# Substitution energy and density of states near the Fermi level across phosphorus-doped crystals

Calculations with PBEsol in GPAW gave the substitution energy and density of states near the Fermi level listed here. The table holds 12 phosphorus-doped crystals.

```
crystal   crystal structure                            defect  substitution energy (eV)  DOS within 0.4 eV of the Fermi level (states/eV per atom)
NiS2                   Pa-3         P-doped, cell of 24 atoms                     −0.23                                                       0.69
Zr3HfCN3               P3m1         P-doped, cell of 32 atoms                      0.91                                                       0.27
MoCS                 Cmc2_1         P-doped, cell of 36 atoms                     −0.35                                                       0.26
Y3Si2I                P-3m1         P-doped, cell of 24 atoms                     −2.25                                                       0.29
Si3Ge2C                  Cm         P-doped, cell of 36 atoms                     −1.42                                                       0.15
SiSn7                 P-43m         P-doped, cell of 32 atoms                      0.11                                                       0.14
Si4GeC                 P3m1         P-doped, cell of 24 atoms                      0.99                                                       0.17
CoS2                   Pa-3         P-doped, cell of 24 atoms                     −0.47                                                       0.57
CuSn3O4                   –  P-doped, sheet, cell of 32 atoms                      5.02                                                       0.36
Nb2CN                  Amm2         P-doped, cell of 24 atoms                      1.57                                                       0.40
ZnSiBiAs                R3m         P-doped, cell of 28 atoms                     −0.20                                                       0.07
TaFeB                 P-62m         P-doped, cell of 27 atoms                     −0.48                                                       0.57
```

P-doped NiS2 has the highest density of states near the Fermi level, at 0.69 states/eV per atom. P-doped ZnSiBiAs has the lowest, at 0.07 states/eV per atom. Substitution energy does not tell us much about density of states near the Fermi level here. There is no clear pattern. The mean density of states near the Fermi level is 0.16 states/eV per atom for the 5 crystals that contain silicon, and 0.45 states/eV per atom for the others.

Two conventions apply. The defects are neutral, and atoms are exchanged with the pure elements.